## Computed work function, density of states near the Fermi level and surface energy across films that contain gold

Below you'll find work function, density of states near the Fermi level and surface energy of 10 films that contain gold, as calculated with PBE in VASP.

```
crystal,crystal structure,film,work function (eV),DOS within 0.2 eV of the Fermi level (states/eV per atom),surface energy (J/m²)
AuPdSn8(010),C222,11.7 Å,4.007,0.5,0.3
Ga2Au(111),antifluorite,14.3 Å,4.193,0.4,0.6
GaAu(100),Pnma,9.3 Å,4.286,0.4,0.7
ZnAu(110),CsCl type,6.7 Å,4.638,0.4,0.7
AgAu(101),P4/mmm,9.6 Å,4.848,0.3,0.7
CoAuSi4(11-20),R-3m,5.9 Å,4.822,0.5,1.1
Al4AuPd(11-20),R-3m,4.2 Å,4.476,0.6,1.2
LuAuSn(110),half-Heusler,7.1 Å,4.202,1.0,1.2
Mn2NiAu(110),P4/mmm,4.2 Å,4.353,0.6,1.3
Hf2Au(001),I4/mmm,5.9 Å,3.886,2.1,2.7
```

Of all entries, Hf2Au(001) shows the highest surface energy, 2.7 J/m², and AuPdSn8(010) the lowest, 0.3 J/m². In general, a higher surface energy comes with a higher density of states near the Fermi level in this table. AgAu(101) goes against this: its surface energy is higher than that of AuPdSn8(010) (0.7 J/m² against 0.3 J/m²), yet its density of states near the Fermi level is lower, 0.3 states/eV per atom against 0.5 states/eV per atom.